# Table of density, band gap and mean nearest-neighbour distance for crystals that contain scandium

The table lists the density, band gap and mean nearest-neighbour distance of 9 crystals that contain scandium, calculated with PBEsol in VASP.

```
crystal	density (g/cm³)	band gap (eV)	mean nearest-neighbour distance (Å)
EuScMn4P4 (P2/m)	5.83	0.000	2.33
ScGaAg2 (Heusler)	8.01	0.000	2.81
Sc7AlN8 (C2/m)	4.33	0.000	2.19
Sc6AlGa2InN10 (Amm2)	5.30	0.245	2.15
Sc2TeS2 (Immm)	3.87	0.482	2.61
ScAlN2 (Pmm2)	4.21	0.717	2.09
La2YScO6 (P4/mmm)	5.88	1.833	2.21
ScAlN2 (Cmmm)	3.25	2.401	1.94
Sc2Ge2O7 (C2/m)	4.21	4.315	1.81
```

The band gap mostly runs against the mean nearest-neighbour distance: crystals with a larger mean nearest-neighbour distance generally show a smaller band gap. Not every pair follows the tendency. Sc2TeS2 has the larger mean nearest-neighbour distance (2.61 Å, compared with 2.19 Å for Sc7AlN8), yet its band gap is larger (0.482 eV, compared with 0.000 eV).